The table lists surface energy, density of states near the Fermi level and work function for 6 films that contain carbon, calculated with PBEsol in the unnamed code.

| crystal | crystal structure | film | surface energy (J/m²) | DOS within 0.2 eV of the Fermi level (states/eV per atom) | work function (eV) |
|---|---|---|---|---|---|
| ThPt2B2C(100) | I4/mmm | 7.6 Å | 2.301 | 0.7 | 4.5 |
| Ta2CN(110) | Cmc2_1 | 8.2 Å | 3.101 | 0.5 | 3.1 |
| Hf2Ti2C3N(11-20) | R-3m | 7.9 Å | 3.441 | 0.3 | 3.7 |
| YC2(001) | I4/mmm | 12.3 Å | 1.170 | 0.3 | 4.4 |
| Si2Ge3C(11-20) | P3m1 | 5.6 Å | 0.764 | 0.2 | 4.7 |
| ZrTiC2(11-20) | R-3m | 6.4 Å | 3.432 | 0.2 | 3.4 |

The surface energy ranges from 0.764 J/m² for Si2Ge3C(11-20) to 3.441 J/m² for Hf2Ti2C3N(11-20). Where the surface energy is higher, the work function is usually smaller. Compared with Ta2CN(110), Hf2Ti2C3N(11-20) has a higher surface energy (3.441 J/m² against 3.101 J/m²) but a larger work function (3.7 eV against 3.1 eV), contrary to the tendency.